Listed below are the change in volume per atom and distance to the site's neighbours of 20 point defects in crystals that contain carbon. All values were calculated with PET-MAD-S 1.6 in UPET 0.3.1.

| crystal | crystal structure | defect | change in volume (%) | mean distance to neighbours (Å) |
|---|---|---|---|---|
| Ba2Ag2CS | P-6m2 | As-doped, cell of 24 atoms | 3.4 | 2.9099 |
| Ti4WC5 | R-3m | 20% P | 8.9 | 2.5211 |
| NbInC2 | P6_3mc | P-doped, cell of 32 atoms | 2.6 | 2.4299 |
| W3Mo2P3C2 | P3m1 | 25% Ta | 0.9 | 2.4174 |
| NbWC2 | P-6m2 | P-doped, cell of 32 atoms | 3.2 | 2.3874 |
| TiTa2C3 | P-3m1 | P-doped, cell of 24 atoms | 3.8 | 2.3817 |
| HfTi2CN2 | P3m1 | 12.5% P | 4.3 | 2.3696 |
| Sc4C3 | I-43d | Ag-doped, cell of 28 atoms | -0.4 | 2.3453 |
| ZrTa5C6 | P-3m1 | 20% Sc | 1.9 | 2.3301 |
| Hf4TiC2N3 | R3m | Zr-doped, cell of 30 atoms | 0.3 | 2.3294 |
| Si3Ge4C | R3m | P-doped, cell of 32 atoms | -1.0 | 2.3169 |
| ScZr2CN2 | P3m1 | 25% Nb | -2.4 | 2.2622 |
| HfTa3C4 | Pm-3m | B-doped, cell of 32 atoms | 0.5 | 2.2541 |
| Hf2HC | R-3m | N-doped, cell of 28 atoms | -0.6 | 2.2490 |
| HfC | rock salt | W-doped, cell of 32 atoms | -1.5 | 2.2389 |
| TiNb2CN2 | Imm2 | 10% Hf | 0.6 | 2.2303 |
| Ta3NbC4 | Pm-3m | W-doped, cell of 32 atoms | -0.5 | 2.2041 |
| SiC | rock salt | 6.25% Al | 0.2 | 2.0782 |
| Si3Ge5C4 | Pm | 10% Ga | 0.1 | 2.0581 |
| Al4C3 | C2/m | Ge-doped, +1.2% biaxial strain in the (11-20) plane, cell of 28 atoms | -0.1 | 2.0089 |

The distance to the site's neighbours ranges from 2.0089 Å for Ge-doped Al4C3 to 2.9099 Å for As-doped Ba2Ag2CS. Where the change in volume per atom is larger, the distance to the site's neighbours is mostly larger as well. One exception is Si3Ge5C4 with 10% Ga, whose change in volume per atom (0.1 %) is larger than that of ScZr2CN2 with 25% Nb (-2.4 %) while its distance to the site's neighbours (2.0581 Å) is smaller than that of ScZr2CN2 with 25% Nb (2.2622 Å). The 3 crystals that contain silicon have a mean distance to the site's neighbours of 2.1511 Å, the others one of 2.3453 Å.